# Crystals with the cubic perovskite structure: calculated Debye temperature, elastic constant C44 and formation energy

The table below lists the calculated Debye temperature, elastic constant C44 and formation energy of 12 crystals with the cubic perovskite structure. All values were obtained with PBE in Quantum ESPRESSO.

```
crystal  elastic Debye temperature (K)  C44 (GPa)  formation energy (eV/atom)
CsPbI3                           106.9          3                       -1.14
CsPbCl3                          153.2          5                       -1.58
CsHgCl3                          156.1          9                       -1.20
CsPbF3                           200.1         11                       -2.52
KMnF3                            381.5         23                       -2.58
PbZrO3                           427.9         64                       -2.41
BaTaO3                           451.2         77                       -2.86
BaRuO3                           477.9         84                       -1.73
BaMoO3                           498.4         87                       -2.38
SrMoO3                           515.6         64                       -2.40
SrZrO3                           563.4         74                       -3.21
AlInO3                           564.7         97                       -1.80
```

As a rule, though not without exceptions, a higher elastic constant C44 goes along with a higher Debye temperature in this set. Compare BaTaO3 with SrMoO3. The elastic constant C44 is higher for BaTaO3 (77 GPa against 64 GPa), but the Debye temperature of BaTaO3 is lower (451.2 K against 515.6 K). BaRuO3 and SrZrO3 likewise do not follow the pattern: with an elastic constant C44 of 84 GPa, BaRuO3 lies above SrZrO3 at 74 GPa, but the Debye temperature of BaRuO3, 477.9 K, is lower than the 563.4 K found for SrZrO3. Of all the entries, AlInO3 reaches the highest Debye temperature, 564.7 K, whereas CsPbI3 shows the lowest, 106.9 K.